## Table of density of states near the Fermi level, volume per atom and density for crystals of space group Cmme

For 9 crystals of space group Cmme, I computed the density of states near the Fermi level, volume per atom and density with Quantum ESPRESSO 7.5 at the PBE level, and the results are collected in the following table.

| crystal | DOS within 0.2 eV of the Fermi level (states/eV per atom) | volume per atom (Å³) | density (g/cm³) |
|---|---|---|---|
| Cd3BiP | 0.364 | 27.479 | 7.0 |
| Al2CoCu | 0.117 | 12.506 | 5.9 |
| CoRu | 1.516 | 12.959 | 10.3 |
| InAgO | 0.062 | 20.549 | 6.4 |
| Cd3SbP | 0.288 | 27.512 | 5.9 |
| NbW | 0.648 | 17.020 | 13.5 |
| FeCo | 1.016 | 11.433 | 8.3 |
| TaNb | 1.434 | 18.201 | 12.5 |
| Cd3AsP | 0.201 | 25.816 | 5.7 |

The density of states near the Fermi level is highest for CoRu and lowest for InAgO, with values of 1.516 states/eV per atom and 0.062 states/eV per atom. Where one crystal has a higher density of states near the Fermi level than another, its density is in most cases higher too. Compared with NbW, CoRu has a higher density of states near the Fermi level, 1.516 states/eV per atom against 0.648 states/eV per atom. Its density, however, is lower: 10.3 g/cm³ for CoRu and 13.5 g/cm³ for NbW. Cd3AsP and InAgO also depart from the tendency. Although the density of states near the Fermi level of Cd3AsP is higher, at 0.201 states/eV per atom compared with 0.062 states/eV per atom for InAgO, its density (5.7 g/cm³) is lower than that of InAgO (6.4 g/cm³). PBE generally gives slightly larger volumes than measured, and hence slightly lower densities.